Crystals that contain silver: computed elastic constant C13 and longitudinal speed of sound

The table lists the elastic constant C13 and longitudinal speed of sound of 11 crystals that contain silver, which we calculate with r2SCAN in GPAW. Unlike the other columns, the mean atomic mass results from the formula alone.

| crystal | structure | C13 (GPa) | longitudinal speed of sound (km/s) | mean atomic mass (u) |
|---|---|---|---|---|
| Mg2AlAgSe4 | I-42m | 47 | 4.361 | 62.4 |
| NbAg3Te3Se | R3m | 16 | 2.548 | 109.8 |
| In2AgAsSe2 | I-4m2 | 45 | 3.696 | 95.1 |
| ZnAg2SiS4 | I-4 | 59 | 4.686 | 54.7 |
| TlAgS2 | I-42d | 50 | 3.421 | 94.1 |
| BaAg2S2 | P-3m1 | 39 | 3.812 | 83.4 |
| InCd2AgSe4 | I-42m | 46 | 3.564 | 95.4 |
| LaAl3Ag2 | P6/mmm | 56 | 5.200 | 72.6 |
| GaAgSe2 | I-42d | 51 | 3.760 | 83.9 |
| Zn2AlAgS4 | I-42m | 65 | 5.326 | 49.2 |
| AlCd2AgTe4 | I-42m | 38 | 3.433 | 108.8 |

In most cases a higher elastic constant C13 comes with a lower mean atomic mass. A comparison of TlAgS2 and BaAg2S2 runs against this tendency. TlAgS2 has the higher elastic constant C13 of the two (50 GPa against 39 GPa), while its mean atomic mass (94.1 u) is higher than that of BaAg2S2 (83.4 u).